## Properties of point defects in crystals that contain barium: defect formation energy and density of states near the Fermi level

Using Quantum ESPRESSO, the defect formation energy and density of states near the Fermi level of 11 point defects in crystals that contain barium were calculated with PBE. The results are tabulated below.

```
crystal	crystal structure	defect	defect formation energy (eV)	DOS within 0.4 eV of the Fermi level (states/eV per atom)
BaRu2As2	I4/mmm	Ru vacancy, cell of 24 atoms	1.03	0.48
Ba3C	P6_3/mcm	H interstitial, cell of 25 atoms	-0.83	0.87
BaHg	CsCl type	Hg vacancy, cell of 31 atoms	1.25	0.84
BaSrZn2Ge2	P-6m2	Ge interstitial, cell of 25 atoms	1.16	0.36
Ba2ZrNbO6	Fm-3m	Ba vacancy, cell of 29 atoms	2.47	0.14
BaPtSi	P2_13	Pt vacancy, cell of 23 atoms	3.07	0.35
Ba3Ti2TaO9	P4/mmm	O vacancy (site 2 of 4), cell of 29 atoms	5.83	0.33
BaIn4Si3	P4/mmm	In vacancy, cell of 31 atoms	0.28	0.50
Ba2YTi3O8	P4/mmm	O vacancy (site 3 of 3), cell of 27 atoms	5.30	0.34
BaHfAl4	R3m	Al-on-Hf antisite, +1% biaxial strain in the (111) plane, cell of 24 atoms	0.27	0.55
CsBaSb4	Pm	B interstitial, cell of 37 atoms	2.11	0.34
```

Crystals with a higher defect formation energy mostly have a lower density of states near the Fermi level. One exception is given by the Hg vacancy in BaHg and the Ru vacancy in BaRu2As2, with values of defect formation energy of 1.25 eV and 1.03 eV and values of density of states near the Fermi level of 0.84 states/eV per atom and 0.48 states/eV per atom. Here the crystal with the higher defect formation energy, the Hg vacancy in BaHg, has the higher density of states near the Fermi level. Of the listed crystals, the O vacancy in Ba3Ti2TaO9 has the highest defect formation energy, at 5.83 eV, and the H interstitial in Ba3C the lowest, at −0.83 eV. All defects are taken as neutral. Their energies refer to atoms exchanged with the pure elements.